The following table reports the band gap, formation energy and minimum optical phonon frequency of 13 crystals of space group P-3m1 that contain sulfur. All values were computed at the LDA level with SIESTA.

```
crystal   band gap (eV)  formation energy (eV/atom)  min. optical phonon at Γ (cm⁻¹)
Ca2MgS3            2.20                      -2.243                           137.41
BaNa2S2            3.05                      -1.741                           113.51
K2BaS2             2.78                      -1.740                            93.53
ZrTiS4             0.00                      -1.674                            42.92
Sc2SeS2            0.95                      -1.638                           -38.96
Al2SeS2            0.20                      -0.948                          -115.26
Pb3SeS2            0.22                      -0.669                            52.72
PtSnS4             0.19                      -0.643                            44.05
In2SeS             0.46                      -0.567                            19.91
PtSn2S6            0.23                      -0.535                            35.83
In2SeS2            0.00                      -0.400                          -118.46
ReSeS              0.00                      -0.392                            26.17
Li2Ag4S3           0.00                      -0.368                           -81.11
```

As a rule, though not without exceptions, crystals whose formation energy is higher have a smaller band gap. One departure from the trend involves PtSn2S6 and ZrTiS4: PtSn2S6 has the higher formation energy of the two (-0.535 eV/atom versus -1.674 eV/atom) but the larger band gap (0.23 eV versus 0.00 eV). The trend is also broken by In2SeS relative to Al2SeS2: despite a higher formation energy (-0.567 eV/atom versus -0.948 eV/atom), In2SeS shows a band gap of 0.46 eV, which is larger than the 0.20 eV of Al2SeS2.

Imaginary phonon frequencies appear in the table with a negative sign. A structure with at least one such frequency is not stable in the form considered.